Films that contain tantalum: calculated work function, mean nearest-neighbour distance, surface energy and density of states near the Fermi level

Calculations with Quantum ESPRESSO at the PBE level yielded the work function, mean nearest-neighbour distance, surface energy and density of states near the Fermi level reported below for 11 films that contain tantalum.

```
crystal           crystal structure    film  work function (eV)  mean nearest-neighbour distance (Å)  surface energy (J/m²)  DOS within 0.2 eV of the Fermi level (states/eV per atom)
HfTa2NbO8(010)                 Imm2  10.5 Å                 3.3                                1.976                  0.790                                                      0.394
Ta4WC5(100)                    I4/m  10.6 Å                 3.9                                2.126                  1.937                                                      0.330
TaNiSi2(100)                 Pmn2_1   4.1 Å                 4.4                                2.357                  1.245                                                      0.583
ScTaGe4(110)                   F222   4.5 Å                 4.1                                2.578                  1.002                                                      0.495
TaVP2(010)                     Imm2   9.9 Å                 4.8                                2.414                  2.659                                                      0.610
Ta2NbSi3Ge3(001)                 C2   6.7 Å                 4.3                                2.625                  2.052                                                      0.783
Ta3CN2(010)                    Amm2  18.5 Å                 4.4                                2.075                  3.050                                                      0.345
Ta2RuRe(110)                Heusler   9.0 Å                 4.7                                2.686                  2.558                                                      0.696
TaNb(010)                      Cmme   7.0 Å                 4.7                                2.807                  2.252                                                      1.441
TaW2(010)                      Fmmm   6.9 Å                 4.8                                2.746                  3.083                                                      0.928
Ta2NbN3(10-10)                P-62c  13.6 Å                 4.5                                2.053                  3.022                                                      0.379
```

Among the crystals in the table, TaNb(010) has the highest density of states near the Fermi level (1.441 states/eV per atom), whereas Ta4WC5(100) has the lowest (0.330 states/eV per atom). The mean nearest-neighbour distance and the density of states near the Fermi level tend to increase together, so that crystals whose mean nearest-neighbour distance is larger mostly show a higher density of states near the Fermi level. This trend does not hold for every pair, however. Of Ta4WC5(100) and HfTa2NbO8(010), Ta4WC5(100) has the larger mean nearest-neighbour distance (2.126 Å against 1.976 Å), yet its density of states near the Fermi level (0.330 states/eV per atom) is lower than that of HfTa2NbO8(010) (0.394 states/eV per atom).